I have now computed energy above the bulk, mean nearest-neighbour distance and layer spacing for 11 sheets that contain carbon with rev-vdW-DF2, running VASP 6.6.1, and the results are collected in the following table.

| crystal | form | energy above the bulk (J/m²) | mean nearest-neighbour distance (Å) | layer spacing (Å) |
|---|---|---|---|---|
| CoC2S2N2 | 2 layers | 0.269 | 1.41 | 5.69 |
| B2TeC | 4 layers | 0.639 | 1.79 | 6.11 |
| GeC | 5 layers | 0.327 | 1.87 | 3.60 |
| VInGeC | 3 layers | 0.500 | 2.32 | 8.21 |
| B2SeC | 2 layers | 0.436 | 1.74 | 5.93 |
| Pb3SeC | 2 layers | 0.480 | 2.67 | 10.21 |
| SiC | 2 layers | 0.470 | 1.79 | 3.36 |
| AlBCO | 2 layers | 0.431 | 1.71 | 5.63 |
| Ti2Te2C | 2 layers | 0.379 | 2.38 | 6.54 |
| Nb2CS2 | 3 layers | 0.423 | 2.34 | 8.55 |
| PbC2O4 | 2 layers | 0.560 | 1.43 | 4.78 |

Pb3SeC comes out with the largest layer spacing in the table, 10.21 Å, while the smallest layer spacing, 3.36 Å, belongs to SiC. I see a general tendency for a larger layer spacing to go with a larger mean nearest-neighbour distance. I note an exception in CoC2S2N2 compared with SiC: its layer spacing is larger (5.69 Å versus 3.36 Å), while its mean nearest-neighbour distance is smaller (1.41 Å versus 1.79 Å).